Calculated electron affinity, band gap and ionisation energy for films that contain indium

Each row is one of 12 films that contain indium. The columns give the electron affinity, band gap and ionisation energy. These are calculated values, obtained with TPSS in VASP. Structure relaxation was done with PBEsol prior to the calculations listed here.

| crystal | crystal structure | film | electron affinity (eV) | band gap (eV) | ionisation energy (eV) |
|---|---|---|---|---|---|
| TaInO4(001) | P2/c | 5.2 Å | 3.896 | 3.02 | 6.92 |
| InGaZnO4(11-20) | R3m | 6.6 Å | 4.537 | 1.77 | 6.31 |
| AlGa2In2P5(010) | Imm2 | 4.0 Å | 3.615 | 1.77 | 5.38 |
| RbInTe2(101) | – | 8 Å, Rb at the surface | 3.116 | 1.50 | 4.62 |
| ScInN2(11-20) | P3m1 | 7.1 Å | 3.092 | 1.40 | 4.50 |
| RbIn3Au2Te6(101) | – | 8 Å, Au at the surface | 3.960 | 1.31 | 5.27 |
| In3As2P(110) | C222_1 | 5.7 Å | 3.415 | 1.30 | 4.71 |
| Ga2InN3(100) | Cmc2_1 | 5.0 Å | 4.617 | 1.27 | 5.89 |
| In2Te5(100) | I4/m | 12.0 Å | 4.323 | 1.10 | 5.42 |
| In2TeS(110) | Pmn2_1 | 7.8 Å | 4.559 | 0.87 | 5.43 |
| GaInO3(001) | C2/m | 11.8 Å | 5.780 | 0.75 | 6.53 |
| Ga3In2As4P(100) | I-4m2 | 6.1 Å | 4.657 | 0.23 | 4.89 |

The table shows a trend. Where the electron affinity is larger, the band gap is mostly smaller. The trend does not hold for InGaZnO4(11-20) and In3As2P(110). Electron affinity: 4.537 eV for InGaZnO4(11-20), 3.415 eV for In3As2P(110). Band gap: 1.77 eV for InGaZnO4(11-20), 1.30 eV for In3As2P(110). So InGaZnO4(11-20) has the larger electron affinity, but its band gap is larger. Mean band gap: 1.85 eV for the 3 crystals that contain oxygen, 1.19 eV for the others.